# Results for films that contain aluminium: ionisation energy and band gap

Below are calculated values of the ionisation energy and band gap for 11 films that contain aluminium. The method is PBEsol, and the program is VASP. These calculations start from structures relaxed with PBE.

| crystal | crystal structure | film | ionisation energy (eV) | band gap (eV) |
|---|---|---|---|---|
| LiAlO2(11-20) | R-3m | 8.5 Å | 5.9 | 3.5 |
| NaAlO2(010) | Pna2_1 | 3.5 Å | 5.4 | 2.6 |
| Al3AsP2(100) | I-4m2 | 3.9 Å | 5.8 | 2.0 |
| Ga3AlAs4(010) | Cm | 4.1 Å | 5.6 | 1.8 |
| Al2AsP(11-20) | P3m1 | 9.9 Å | 5.6 | 1.6 |
| YAl6In2N9(11-20) | – | 10 Å, Y at the surface | 4.1 | 1.4 |
| AlP(110) | zinc blende | 11.7 Å | 5.7 | 1.2 |
| AlGa2As3(11-20) | P3m1 | 8.1 Å | 5.1 | 1.0 |
| AlGa2In3As3P3(10-10) | P31m | 6.2 Å | 5.4 | 0.9 |
| AlInSbAs(11-20) | R3m | 6.5 Å | 5.0 | 0.2 |
| Al2TeC(11-20) | R3m | 5.5 Å | 4.4 | 0.2 |

The table shows a link between the two properties. A higher ionisation energy mostly comes with a larger band gap. AlP(110) and NaAlO2(010) go against this tendency. The ionisation energy of AlP(110) is higher, 5.7 eV against 5.4 eV. Yet its band gap is smaller, 1.2 eV against 2.6 eV. The mean band gap is 0.8 eV for the 3 crystals that contain indium. It is 1.7 eV for the remaining crystals.